### A look at films with (001) faces through their work function and density of states near the Fermi level

For 12 films with (001) faces, we calculated the work function and density of states near the Fermi level with PBEsol+SOC, using GPAW 26.7.0. The results are collected in the table that follows. The crystal structures used here had been relaxed beforehand with a different method, PBE.

| crystal | crystal structure | film | work function (eV) | DOS within 0.2 eV of the Fermi level (states/eV per atom) |
|---|---|---|---|---|
| MoGe2(001) | – | 12 Å, Ge at the surface | 4.472 | 0.67 |
| InNi3CuSn(001) | – | 13 Å, In at the surface | 4.321 | 0.69 |
| ScAu2(001) | – | 13 Å, Au at the surface | 4.928 | 0.57 |
| TaNb2C3(001) | I4/mmm | 20.2 Å | 3.731 | 0.33 |
| Ni3CuSn2(001) | – | 13 Å, Sn at the surface | 4.526 | 0.75 |
| Mo3Si2Ge4(001) | – | 12 Å, Si at the surface | 4.458 | 0.54 |
| Mo3Ge4As2(001) | – | 12 Å, As at the surface | 4.784 | 0.78 |
| Rh3SiGe2(001) | – | 10 Å, Si at the surface | 4.668 | 0.54 |
| Rh3Ge2As(001) | – | 10 Å, As at the surface | 4.949 | 0.53 |
| Rh3Ge2Sb(001) | – | 10 Å, Sb at the surface | 4.657 | 0.51 |
| Al2Mo3Ge4(001) | – | 12 Å, Al at the surface | 3.545 | 0.77 |
| RhGe(001) | – | 10 Å, Ge at the surface | 4.566 | 0.56 |

Knowing the work function of a crystal here tells us little about its density of states near the Fermi level.